Tabulated minimum direct gap and surface energy for films that contain iodine

For 21 films that contain iodine, the minimum direct gap and surface energy were computed with GPAW 26.7.0 using r2SCAN. The values are collected in the table below.

\begin{tabular}{lrrrr}
\hline
crystal & crystal structure & film & minimum direct gap (eV) & surface energy (J/m²) \\
\hline
Cs2SnI6(111) & Fm-3m & 20.0 Å & 0.612 & 0.07 \\
Rb2PtI6(111) & Fm-3m & 12.9 Å & 0.895 & 0.07 \\
Cs2PtI6(111) & Fm-3m & 19.5 Å & 0.902 & 0.08 \\
RbAuI3(100) & C2/m & 11.7 Å & 0.975 & 0.13 \\
Cs2PdI6(100) & I4/mmm & 4.4 Å & 1.116 & 0.14 \\
AuTeI(001) & P2\_1/c & 14.3 Å & 1.127 & 0.19 \\
Cu2HgI4(101) & I-42m & 16.2 Å & 1.136 & 0.11 \\
Cs2TeI6(111) & Fm-3m & 20.1 Å & 1.702 & 0.06 \\
Cd2PI(11-20) & P3m1 & 6.5 Å & 1.794 & 0.30 \\
BiSI(010) & Pnma & 6.3 Å & 1.823 & 0.39 \\
Ca2PI(11-20) & R-3m & 12.9 Å & 1.837 & 0.78 \\
CsI3(001) & Pnma & 15.7 Å & 2.182 & 0.09 \\
InI(010) & Cmcm & 6.2 Å & 2.558 & 0.10 \\
Ca3H2I4(100) & I4/mmm & 13.4 Å & 3.009 & 0.17 \\
CsICl2(10-10) & R-3m & 3.6 Å & 3.225 & 0.11 \\
KIO3(11-20) & R3m & 6.2 Å & 3.889 & 0.20 \\
CsBaI3(100) & Pnma & 9.1 Å & 4.161 & 0.12 \\
Rb2ICl(110) & P4/mmm & 14.6 Å & 4.338 & 0.14 \\
Cs2IBr(110) & P4/mmm & 15.5 Å & 4.372 & 0.14 \\
RbKIBr(110) & P4/mmm & 6.9 Å & 4.822 & 0.11 \\
Li3ICl2(110) & I4/mmm & 11.0 Å & 5.651 & 0.04 \\
\hline
\end{tabular}

The minimum direct gap gives little indication of the surface energy here. Consider BiSI(010) and Ca2PI(11-20). Their minimum direct gap is practically the same, 1.823 eV against 1.837 eV, but their surface energy is not, at 0.39 J/m² against 0.78 J/m². At the upper end of the surface energy values stands Ca2PI(11-20) with 0.78 J/m². The lower end is held by Li3ICl2(110), with 0.04 J/m².